### Calculated minimum direct gap and mean nearest-neighbour distance for films that contain nitrogen

The table below lists the minimum direct gap and mean nearest-neighbour distance of 9 films that contain nitrogen, all calculated with PBEsol in VASP.

| crystal | crystal structure | film | minimum direct gap (eV) | mean nearest-neighbour distance (Å) |
|---|---|---|---|---|
| Al3SbPN(010) | Cm | 5.4 Å | 0.449 | 2.0861 |
| Y2ScAlN4(11-20) | R3m | 6.5 Å | 1.319 | 2.0591 |
| AlIn2N3(110) | – | 11 Å, Al at the surface | 0.503 | 2.0081 |
| AlN(110) | rock salt | 15.7 Å | 1.250 | 1.9802 |
| NbNO(010) | P2_1/c | 10.0 Å | 0.850 | 1.9656 |
| Sc2Al3InN6(10-10) | P31m | 4.9 Å | 1.620 | 1.8998 |
| YAl2N3(110) | Cmc2_1 | 5.0 Å | 1.759 | 1.8985 |
| MgSiN2(110) | I-42d | 6.5 Å | 2.677 | 1.7790 |
| Si3N4(0001) | – | 7 Å, N at the surface | 1.901 | 1.6813 |

The mean nearest-neighbour distance tends to run against the minimum direct gap, being smaller for most crystals whose minimum direct gap is larger. A counterexample is Y2ScAlN4(11-20), whose minimum direct gap (1.319 eV) is larger than that of NbNO(010) (0.850 eV) but whose mean nearest-neighbour distance (2.0591 Å) is larger than the value for NbNO(010) (1.9656 Å). Averaged over the 6 crystals that contain aluminium, the minimum direct gap is 1.150 eV, whereas the remaining crystals average 1.809 eV. The minimum direct gap is largest for MgSiN2(110) (2.677 eV) and smallest for Al3SbPN(010) (0.449 eV).